### Bulk modulus and density of crystals that contain tungsten

For 8 crystals that contain tungsten, the table gives the bulk modulus and density that PBE calculations in VASP yield.

| crystal | structure | bulk modulus (GPa) | density (g/cm³) |
|---|---|---|---|
| Al5W | P6_322 | 126.7 | 5.706 |
| ZrWSi2 | P-6m2 | 146.7 | 7.860 |
| AlNi2W | Heusler | 211.9 | 10.594 |
| TaAlWMo | F-43m | 212.1 | 12.457 |
| WMo | Cmmm | 282.6 | 14.524 |
| WO2 | rutile | 289.9 | 10.554 |
| WMoN2 | Pnnm | 367.0 | 12.583 |
| WN | WC type | 375.7 | 15.834 |

Of all entries, WN has the highest density, at 15.834 g/cm³, and Al5W the lowest density, at 5.706 g/cm³. When we move to crystals whose density is higher, the bulk modulus mostly becomes higher too. Compare TaAlWMo with WO2: the density is 12.457 g/cm³ for TaAlWMo and 10.554 g/cm³ for WO2, while the bulk modulus is 212.1 GPa and 289.9 GPa. So the crystal with the higher density here has the lower bulk modulus.